**Minimum direct gap and ionisation energy of films with (110) faces that contain germanium**

10 films with (110) faces that contain germanium, minimum direct gap and ionisation energy. All values calculated with r2SCAN in GPAW.

| crystal | crystal structure | film | minimum direct gap (eV) | ionisation energy (eV) |
|---|---|---|---|---|
| Ge(110) | Ia-3 | 7.4 Å, H-capped | 0.85 | 4.6 |
| ZnCu2GeSe2S2(110) | Pmn2_1 | 10.0 Å | 1.27 | 5.0 |
| SiGe(110) | Imm2 | 3.4 Å, H-capped | 2.73 | 5.1 |
| CdGeAs2(110) | I-42d | 8.4 Å | 1.01 | 5.2 |
| GeSnSe2(110) | Cmc2_1 | 4.2 Å | 1.47 | 5.6 |
| CdGeP2(110) | I-42d | 4.0 Å | 1.44 | 5.8 |
| Si3Ge(110) | Pmma | 4.1 Å, H-capped | 3.21 | 5.9 |
| Ge2N2O(110) | Cmc2_1 | 4.9 Å | 2.65 | 6.8 |
| GeO2(110) | I-42d | 9.0 Å | 2.94 | 8.5 |
| SiGeO4(110) | I4_1md | 8.6 Å | 3.75 | 8.9 |

The ionisation energy of SiGeO4(110), 8.9 eV, is the highest in the table. That of Ge(110), 4.6 eV, is the lowest. Crystals with a higher ionisation energy mostly have a larger minimum direct gap as well. CdGeP2(110) and SiGe(110) depart from this. The ionisation energy of CdGeP2(110) is higher (5.8 eV against 5.1 eV), but its minimum direct gap is smaller (1.44 eV against 2.73 eV). The mean ionisation energy is 8.1 eV among the 3 crystals that contain oxygen and 5.3 eV among the others.